## Point defects in crystals that contain sulfur: gap between filled and empty levels and maximum shift of a host atom

Each of the 16 point defects in crystals that contain sulfur in the table was calculated with PBE in Quantum ESPRESSO, and the rows give the resulting gap between filled and empty levels and maximum shift of a host atom.

```
crystal    crystal structure                                                                     defect  gap between filled and empty levels (eV)  max. shift of a host atom (Å)
ZnHgSeS                  R3m                                                S vacancy, cell of 27 atoms                                       1.2                          0.651
Zn2SeS                 P-4m2                                                S vacancy, cell of 31 atoms                                       1.8                          0.647
PbS                rock salt                                           O interstitial, cell of 33 atoms                                       0.4                          0.538
La2Se2S                P-6m2                                 La vacancy (3-fold site), cell of 34 atoms                                       0.0                          0.445
Ca2ZrHfS6                 R3                                          Zr interstitial, cell of 31 atoms                                       0.1                          0.435
NbAlCd2S6                 R3                                           O interstitial, cell of 31 atoms                                       1.0                          0.380
GaInS3                   R32                                          Li interstitial, cell of 31 atoms                                       0.0                          0.346
FeS2                    Pa-3                                                S vacancy, cell of 23 atoms                                       0.2                          0.251
BaHfS3      cubic perovskite                                        Hf-on-Ba antisite, cell of 40 atoms                                       0.0                          0.220
Zn4Te2SeS               Amm2                        Zn vacancy (next to 2 S and 2 Te), cell of 31 atoms                                       0.0                          0.211
AlGaCu2S4                I-4                                               Al vacancy, cell of 31 atoms                                       0.0                          0.161
ZnCdSeS                 P3m1  Cd interstitial, +1% biaxial strain in the (0001) plane, cell of 37 atoms                                       0.5                          0.156
Co3Sn2S2                R-3m                                                S vacancy, cell of 27 atoms                                       0.0                          0.151
WS2                        –                                         S vacancy, sheet, cell of 35 atoms                                       1.3                          0.095
Pb2SeS                  R-3m                                         Se-on-S antisite, cell of 28 atoms                                       0.4                          0.058
Cd4HgS5                  R3m                          Hg-on-Cd antisite (site 4 of 4), cell of 30 atoms                                       0.4                          0.023
```

The gap between filled and empty levels and the maximum shift of a host atom show no clear relation in this table.